**Computed elastic constant C12, elastic constant C13 and volume per atom for crystals of space group P-3m1**

I've put the elastic constant C12, elastic constant C13 and volume per atom of 9 crystals of space group P-3m1 into the table below. The figures come from PET-OMAD-S calculations run in UPET 0.3.1.

```
crystal,C12 (GPa),C13 (GPa),volume per atom (Å³)
ZrTa2N3,184,255,10.9
Ti3WN4,140,168,9.6
CuAu2Sn3,74,63,21.0
CuAu5Sn6,74,63,21.7
Zn2PbSe2S,55,51,20.4
GePb2Se3,26,44,26.0
AlGa2Bi3,46,40,25.3
HgPb2Te3,45,37,31.2
CaMg2SbAs,31,24,25.3
```

HgPb2Te3 has the largest volume per atom in the table, at 31.2 Å³, and Ti3WN4 the smallest, at 9.6 Å³. The table suggests that the elastic constant C12 tends to be lower in crystals whose volume per atom is larger, at least as a rule. CuAu5Sn6 has a larger volume per atom than Zn2PbSe2S (21.7 Å³ against 20.4 Å³), but its elastic constant C12, 74 GPa, is higher than that of Zn2PbSe2S, 55 GPa. Averaged over the 3 crystals that contain lead, the volume per atom is 25.9 Å³. For the others it is 19.0 Å³.